## Results on outward shift of the neighbours and maximum shift of a host atom for germanium vacancies in crystals that contain tin

For 10 germanium vacancies in crystals that contain tin, outward shift of the neighbours and maximum shift of a host atom were calculated with MACE at the MACE-MPA-0 level, and the results are collected below.

<table>
<tr><th>crystal</th><th>crystal structure</th><th>defect</th><th>mean outward shift of neighbours (Å)</th><th>max. shift of a host atom (Å)</th></tr>
<tr><td>Si4Ge3Sn</td><td>Pmm2</td><td>Ge vacancy (site 1 of 2), cell of 31 atoms</td><td>−0.6</td><td>2.3</td></tr>
<tr><td>Si4Ge5Sn</td><td>Imm2</td><td>Ge vacancy (next to 4 Si), cell of 29 atoms</td><td>−0.6</td><td>2.3</td></tr>
<tr><td>Si3Ge5Sn2</td><td>R3m</td><td>Ge vacancy (site 5 of 5), cell of 29 atoms</td><td>−0.5</td><td>2.2</td></tr>
<tr><td>Ge7Sn</td><td>Pmn2_1</td><td>Ge vacancy (site 1 of 7), cell of 31 atoms</td><td>−0.5</td><td>1.8</td></tr>
<tr><td>GeSn</td><td>wurtzite</td><td>Ge vacancy, cell of 35 atoms</td><td>−0.4</td><td>0.4</td></tr>
<tr><td>Si2Ge3Sn</td><td>P3m1</td><td>Ge vacancy (next to 1 Si and 3 Sn), cell of 23 atoms</td><td>−0.4</td><td>0.4</td></tr>
<tr><td>Ge6SnC</td><td>P3m1</td><td>Ge vacancy (site 4 of 6), cell of 31 atoms</td><td>−0.3</td><td>0.4</td></tr>
<tr><td>GeSnC2</td><td>–</td><td>Ge vacancy, sheet, cell of 31 atoms</td><td>0.0</td><td>0.2</td></tr>
<tr><td>Ge5SnN8</td><td>Pm</td><td>Ge vacancy (site 1 of 5), cell of 27 atoms</td><td>0.0</td><td>0.3</td></tr>
<tr><td>Ge3Sn3N8</td><td>P-6</td><td>Ge vacancy, cell of 27 atoms</td><td>0.5</td><td>1.2</td></tr>
</table>

The 4 crystals that contain silicon have a mean outward shift of the neighbours of −0.5 Å, and the others one of −0.1 Å. In general, the maximum shift of a host atom is smaller where the outward shift of the neighbours is larger, with some exceptions. Against this trend, the Ge vacancy in Ge3Sn3N8 has a larger outward shift of the neighbours than the Ge vacancy in GeSn (0.5 Å and −0.4 Å), but its maximum shift of a host atom of 1.2 Å is larger than the 0.4 Å of the Ge vacancy in GeSn.